**Table of maximum atomic spin moment and maximum gap near the Fermi level for point defects in crystals that contain oxygen**

Calculated here with r2SCAN in the unnamed plane-wave code: maximum atomic spin moment and maximum gap near the Fermi level of 6 point defects in crystals that contain oxygen, one row per crystal. The geometries used here come from an earlier relaxation with PBEsol.

```
crystal,crystal structure,defect,max. spin moment of an atom (μB),max. gap near the Fermi level (eV)
SiO2,C222_1,"Al-doped, cell of 36 atoms",0.14,5.94
NbAlO4,Pnc2,"Nb vacancy, cell of 47 atoms",1.03,2.68
ZrTiPb2O6,Pmm2,"Ti-on-Pb antisite, cell of 30 atoms",0.76,2.06
BaSrTi2O6,Cm,"Ti vacancy (site 1 of 2), cell of 29 atoms",0.64,1.86
La2TiBiO6,R3,"Sn-doped, cell of 40 atoms",0.11,1.47
SrTiO3,P4/mmm,"25% V, +1.5% biaxial strain in the (001) plane",0.71,1.12
```

Range of maximum gap near the Fermi level: from 1.12 eV for SrTiO3 with 25% V up to 5.94 eV for Al-doped SiO2. Knowing the maximum atomic spin moment of a crystal here says little about its maximum gap near the Fermi level.